Crystals of space group P2/m compared by density and mean nearest-neighbour distance

Unnamed-code calculations with LDA give the density and mean nearest-neighbour distance of the 18 crystals of space group P2/m listed here.

\begin{tabular}{lrr}
\hline
crystal & density (g/cm³) & mean nearest-neighbour distance (Å) \\
\hline
Al5Ag & 4.239 & 2.78 \\
In8SeS5 & 5.660 & 2.59 \\
TiPtSe2S2 & 6.751 & 2.43 \\
ZrPtSe2S2 & 6.810 & 2.47 \\
V3IrO8 & 6.815 & 1.88 \\
CoPt2RuSi8 & 7.409 & 2.34 \\
ZrPtSe4 & 7.757 & 2.56 \\
FeRuSe4 & 7.883 & 2.34 \\
LiAg2 & 8.215 & 2.67 \\
IrRu3O8 & 8.544 & 1.92 \\
Ta2VWO8 & 9.281 & 1.96 \\
GePb3 & 10.698 & 2.95 \\
AgMo3 & 10.729 & 2.62 \\
TiTaRu2 & 11.982 & 2.60 \\
NiCu2Au & 12.983 & 2.55 \\
Ni2Cu3Au3 & 14.493 & 2.54 \\
AgW3 & 17.588 & 2.65 \\
Fe3CoPt8 & 18.150 & 2.62 \\
\hline
\end{tabular}

Among these crystals, Fe3CoPt8 shows the highest density and Al5Ag the lowest, with 18.150 g/cm³ and 4.239 g/cm³. Across the table, the mean nearest-neighbour distance gives little indication of the density. The mean density is 6.407 g/cm³ for the 3 crystals that contain sulfur and 10.451 g/cm³ for all others.